The table lists Fermi velocity, density of states near the Fermi level and density for 11 crystals that contain silicon. All values were calculated at the rev-vdW-DF2 level with Quantum ESPRESSO 7.5.

| crystal | mean Fermi velocity (×10⁵ m/s) | DOS within 0.2 eV of the Fermi level (states/eV per atom) | density (g/cm³) |
|---|---|---|---|
| SiC (WC type) | 10.5 | 0.3 | 3.623 |
| BeSiP2 (P-6m2) | 6.4 | 0.5 | 2.492 |
| SiTe2 (CdI2 type) | 5.0 | 0.5 | 5.589 |
| TaSiC2 (Pmm2) | 3.7 | 0.4 | 8.342 |
| InAgSi (I4mm) | 9.9 | 0.4 | 7.088 |
| InAuSi (I4mm) | 9.5 | 0.5 | 9.421 |
| TaSiSnC (R3m) | 4.6 | 0.5 | 8.632 |
| BeSiAs2 (P-6m2) | 6.8 | 0.5 | 4.316 |
| SiSn2C (R3m) | 7.0 | 0.4 | 5.655 |
| InNiSi (I4mm) | 7.8 | 0.5 | 6.882 |
| InCuSi (I4mm) | 10.3 | 0.4 | 6.623 |

Density: maximum 9.421 g/cm³ for InAuSi, minimum 2.492 g/cm³ for BeSiP2. The values of density give no clear indication of Fermi velocity here. For InCuSi 6.623 g/cm³, InAgSi 7.088 g/cm³, InAuSi 9.421 g/cm³, where only one element changes down its group, each step raises density. The 4 crystals that contain indium have a mean density of 7.503 g/cm³. For the others, the mean is 5.521 g/cm³.